Calculated surface energy and band gap of films that contain aluminium

The table below lists the surface energy and band gap of 13 films that contain aluminium, calculated with PBE in ABINIT 10.8.3.

```
crystal,crystal structure,film,surface energy (J/m²),band gap (eV)
Al4GaP5(11-20),R3m,7.8 Å,0.9,1.39
AlGa4P5(100),I-4m2,5.8 Å,0.8,0.51
Al5As2P3(11-20),R3m,4.0 Å,0.6,2.15
MgAl4(10-11),R-3m,5.0 Å,0.8,0.00
Al5Sb2P3(11-20),R3m,4.1 Å,0.5,1.90
AlB2P3(11-20),P3m1,6.8 Å,0.9,0.69
AlN(10-10),wurtzite,16.3 Å,2.2,2.71
Al2Ga3As3P2(11-20),R3m,4.0 Å,0.5,1.84
Al2Pt(110),antifluorite,6.3 Å,1.4,0.00
LiAlO2(001),P4_12_12,4.7 Å,1.6,3.49
AlGa2P3(11-20),P3m1,7.8 Å,0.8,1.34
AlIn(101),P4/mmm,5.1 Å,0.4,0.00
AlP(110),zinc blende,9.7 Å,0.9,1.04
```

Among these crystals, the surface energy is highest for AlN(10-10) (2.2 J/m²) and lowest for AlIn(101) (0.4 J/m²). Within this table, the surface energy and the band gap show no clear relation to each other. Averaged over the 8 crystals that contain phosphorus, the surface energy is 0.7 J/m². For the others, the mean is 1.3 J/m².